Below are lattice parameter c, product of resistivity and mean free path and c-axis phonon-limited resistivity at 300 K for 8 crystals of the NiAs type. The values come from PBEsol calculations run in the unnamed code.

```
crystal  c (Å)  resistivity × mean free path (×10⁻¹⁶ Ω m²)  c-axis phonon-limited resistivity at 300 K (μΩ cm)
NiSb     5.073                                       9.689                                               10.49
PtSb     5.466                                      10.524                                               20.64
PdSb     5.570                                      10.163                                               15.93
ScS      6.375                                      13.433                                               21.45
TiS      6.407                                      14.802                                               32.21
VAs      6.529                                      16.893                                               30.51
ZrAs     6.628                                      15.267                                               26.36
LaH      6.672                                      13.751                                               32.30
```

- The product of resistivity and mean free path ranges from 9.689 ×10⁻¹⁶ Ω m² for NiSb to 16.893 ×10⁻¹⁶ Ω m² for VAs.
- As a rule, where the lattice parameter c is larger, the product of resistivity and mean free path is larger too.
- LaH and VAs go against this. LaH has the larger lattice parameter c (6.672 Å against 6.529 Å), yet its product of resistivity and mean free path is smaller: 13.751 ×10⁻¹⁶ Ω m² against 16.893 ×10⁻¹⁶ Ω m².
- Only one element changes in the series NiSb 9.689 ×10⁻¹⁶ Ω m², PdSb 10.163 ×10⁻¹⁶ Ω m², PtSb 10.524 ×10⁻¹⁶ Ω m². The product of resistivity and mean free path rises at every step down the group.